We calculated the densities of states near the Fermi level of 11 crystals that contain copper with LDA, using FLEUR MaX-R8.1. The values are collected below. Structure relaxation was done earlier, with PBE. The mean atomic mass is not a calculated result. It follows from the formula.

| crystal | structure | mean atomic mass (u) | DOS within 0.2 eV of the Fermi level (states/eV per atom) |
|---|---|---|---|
| LiInCuS3 | Imm2 | 47 | 0.43 |
| Li2Cu2WS4 | I-42m | 50 | 0.80 |
| YZnCu | Imm2 | 73 | 0.81 |
| In2Ni3Cu3 | R-3m | 75 | 0.56 |
| YCuAs2 | P4/nmm | 76 | 0.26 |
| BaGa4Cu3 | P4/mmm | 76 | 0.45 |
| Cu2Rh | I4/mmm | 77 | 1.09 |
| TiCuSb | P6_3/mmc | 78 | 1.20 |
| InCu2 | P6_3/mmc | 81 | 0.20 |
| CuPdSn2 | Pnnm | 102 | 0.38 |
| Cu3Pt2 | I4/mmm | 116 | 0.64 |

- The density of states near the Fermi level is highest for TiCuSb and lowest for InCu2, with values of 1.20 states/eV per atom and 0.20 states/eV per atom.
- In this set, the mean atomic mass does not follow the density of states near the Fermi level in any clear way.
- Crystals that contain indium (3 of them) average 0.40 states/eV per atom in density of states near the Fermi level, compared with 0.70 states/eV per atom for the remaining entries.